### Crystals that contain sulfur: calculated density and mean nearest-neighbour distance

This table collects SevenNet-l3i5 results for the density and mean nearest-neighbour distance of 6 crystals that contain sulfur. I performed the calculations with SevenNet 0.13.0. The mean atomic mass in the table is not a result of the calculations but follows directly from each formula.

```json
[
  {"crystal": "Hf2SN2 (Immm)", "density (g/cm³)": 8.27, "mean atomic mass (u)": 83, "mean nearest-neighbour distance (Å)": 2.23},
  {"crystal": "Hg3SeS2 (P3m1)", "density (g/cm³)": 7.28, "mean atomic mass (u)": 124, "mean nearest-neighbour distance (Å)": 2.62},
  {"crystal": "Hf2S (P6_3/mmc)", "density (g/cm³)": 11.03, "mean atomic mass (u)": 130, "mean nearest-neighbour distance (Å)": 2.63},
  {"crystal": "CaZr2SnS6 (P4/mmm)", "density (g/cm³)": 3.58, "mean atomic mass (u)": 53, "mean nearest-neighbour distance (Å)": 2.69},
  {"crystal": "Cd5Te4S (R3m)", "density (g/cm³)": 5.35, "mean atomic mass (u)": 110, "mean nearest-neighbour distance (Å)": 2.78},
  {"crystal": "Ba2Zr2Se5S (Amm2)", "density (g/cm³)": 5.10, "mean atomic mass (u)": 88, "mean nearest-neighbour distance (Å)": 2.83}
]
```

Hf2S shows the highest density in the table, 11.03 g/cm³, while CaZr2SnS6 shows the lowest, 3.58 g/cm³. A higher density mostly goes along with a higher mean atomic mass in this set. An exception: Hf2SN2 has a higher density than Cd5Te4S (8.27 g/cm³ against 5.35 g/cm³), yet its mean atomic mass of 83 u is lower than the 110 u of Cd5Te4S. Although the atoms of Cd5Te4S are heavier, it is the less dense of the two, because they take up more room: 34.26 Å³ per atom against 16.75 Å³ for Hf2SN2. Since density is the mean atomic mass divided by the volume per atom, this larger volume fully accounts for the result.